Listed are 7 films with (11-20) faces that contain oxygen and their ionisation energy and electron affinity. The calculations used PBE and were carried out in CP2K 2026.2. The crystal structures were relaxed beforehand with PBEsol.

```
crystal	crystal structure	film	ionisation energy (eV)	electron affinity (eV)
TiZnO3(11-20)	R-3	10.1 Å	7.0	4.4
MgScGaO4(11-20)	R3m	8.2 Å	5.7	2.7
NaCoO2(11-20)	R-3m	5.8 Å	3.2	3.1
TiAlBi2O6(11-20)	R-3	5.5 Å	3.5	3.5
SrCaO2(11-20)	P-6m2	5.1 Å	2.4	1.5
NaMoO2(11-20)	R-3m	5.7 Å	2.0	1.9
AlInCu2O4(11-20)	R-3m	4.6 Å	4.5	4.2
```

There is a broad trend in the table. A larger electron affinity tends to go with a higher ionisation energy, though not in every case. Not every crystal fits. TiAlBi2O6(11-20) has the larger electron affinity (3.5 eV, against 2.7 eV for MgScGaO4(11-20)) but the lower ionisation energy (3.5 eV, against 5.7 eV).